Band gaps across crystals of space group I-42d

The band gaps below were calculated for 7 crystals of space group I-42d with PBE, using FLEUR. The geometries used here were relaxed with PBEsol beforehand. The mean atomic mass follows from the formula alone and was not calculated.

| crystal | band gap (eV) | mean atomic mass (u) |
|---|---|---|
| CdSnAs2 | 0.00 | 95 |
| AlAgSe2 | 1.18 | 73 |
| AlAgTe2 | 1.19 | 98 |
| LiInSe2 | 1.71 | 70 |
| AlCuS2 | 1.82 | 39 |
| AlAgS2 | 1.93 | 50 |
| MgSiN2 | 3.50 | 20 |

MgSiN2 has the largest band gap in the table, 3.50 eV, and CdSnAs2 the smallest band gap, 0.00 eV. A higher mean atomic mass tends to go with a smaller band gap. Not all crystals follow this. AlAgTe2 has a higher mean atomic mass than CdSnAs2 (98 u against 95 u) but a larger band gap (1.19 eV against 0.00 eV). PBE tends to give band gaps below the measured values.